For 8 nitrogen-doped crystals that contain oxygen, the table gives distance to the site's neighbours, substitution energy and change in volume per atom as calculated with LDA in the unnamed plane-wave code.

| crystal | crystal structure | defect | mean distance to neighbours (Å) | substitution energy (eV) | change in volume (%) |
|---|---|---|---|---|---|
| Cs2RbTaO8 | I-42m | N-doped, cell of 24 atoms | 1.3555 | 2.89 | 0.8 |
| LiNbO2 | P6_3/mmc | N-doped, cell of 32 atoms | 2.0653 | 3.15 | 0.7 |
| Ba2IrO4 | I4/mmm | N-doped, cell of 35 atoms | 1.8805 | 4.02 | 0.3 |
| SiO2 | P4_2/mnm | N-doped, cell of 24 atoms | 1.7862 | 4.92 | 0.9 |
| ZrTi2Pb3O9 | Cm | N-doped, cell of 30 atoms | 2.1187 | 5.24 | 0.2 |
| ZrGeO4 | F222 | N-doped, +1.5% biaxial strain in the (110) plane, cell of 30 atoms | 1.9970 | 5.45 | 0.6 |
| La2O3 | C2/m | N-doped, −2.4% biaxial strain in the (10-10) plane, cell of 40 atoms | 2.3877 | 5.84 | 0.3 |
| LaYO3 | P-3m1 | N-doped, cell of 30 atoms | 2.2561 | 5.93 | 0.6 |

Crystals with a higher substitution energy mostly have a larger distance to the site's neighbours as well, though not without exceptions. N-doped SiO2 runs against this: its substitution energy is higher than that of N-doped LiNbO2 (4.92 eV against 3.15 eV), yet its distance to the site's neighbours, 1.7862 Å, is smaller than the 2.0653 Å of N-doped LiNbO2. With 5.93 eV, N-doped LaYO3 has the highest substitution energy in the table, while N-doped Cs2RbTaO8 has the lowest, 2.89 eV. Neutral defects only: the energies assume that atoms are exchanged with the pure elements.